Calculated ionisation energy, band gap and electron affinity of films that contain phosphorus

Calculated values of ionisation energy, band gap and electron affinity are reported here for 11 films that contain phosphorus. All calculations used PBEsol as implemented in CP2K. The geometries were taken from a previous relaxation with r2SCAN.

```
crystal            crystal structure    film  ionisation energy (eV)  band gap (eV)  electron affinity (eV)
BiPO4(001)                      Cmcm  10.8 Å                     7.2          3.941                     3.2
AlGa2InP4(010)                    Cm   3.9 Å                     5.9          1.953                     4.0
Al3SbPN(010)                      Cm   3.6 Å                     5.6          1.724                     3.9
AlGaIn3P5(11-20)                 R3m   6.1 Å                     5.4          0.645                     4.8
In3P2N(11-20)                   P3m1   7.9 Å                     5.3          0.706                     4.6
Ga3As2P(100)                   I-4m2   4.0 Å                     5.3          1.533                     3.8
Al2PN(11-20)                     R3m   8.7 Å                     5.1          0.678                     4.4
HgP4(010)                     P2_1/c  10.4 Å                     5.0          0.429                     4.6
Ga5As3P2(100)                   Imm2   7.9 Å                     5.0          1.052                     3.9
Al3Ga2Sb4P(11-20)                R3m   8.5 Å                     4.9          0.734                     4.2
CaZn2P2(11-20)                 P-3m1   6.0 Å                     4.3          0.769                     3.6
```

Crystals with a larger band gap tend to have a smaller electron affinity. Compared with CaZn2P2(11-20), AlGa2InP4(010) has a larger band gap (1.953 eV against 0.769 eV) but a larger electron affinity (4.0 eV against 3.6 eV), contrary to the tendency. BiPO4(001) has the largest band gap, at 3.941 eV. HgP4(010) has the smallest, at 0.429 eV.